## Results for films with (110) faces that contain nickel: net spin moment per atom and work function

This table gives calculated values, not measured ones: the net spin moment per atom and work function of 6 films with (110) faces that contain nickel, obtained with PBEsol in GPAW 26.7.0. All calculations use structures relaxed beforehand with PBE.

```
crystal,crystal structure,film,net moment per atom (μB),work function (eV)
Al2CoNi(110),P4/mmm,8.2 Å,0.0,4.89
ZnNi2Pt(110),–,"8 Å, Pt at the surface",0.1,5.49
Ni3CuPt2(110),–,"12 Å, Cu at the surface",0.5,4.80
NiPt(110),–,"12 Å, Pt at the surface",0.6,5.39
ZnFeNi2(110),–,"8 Å, Fe at the surface",1.0,4.75
Mn2NiAu(110),P4/mmm,8.3 Å,2.1,4.57
```

A larger work function tends to go with a smaller net spin moment per atom in this table. Counter to this tendency, the net spin moment per atom of ZnNi2Pt(110) (0.1 μB) is larger than that of Al2CoNi(110) (0.0 μB), even though the work function of ZnNi2Pt(110) is larger (5.49 eV vs 4.89 eV).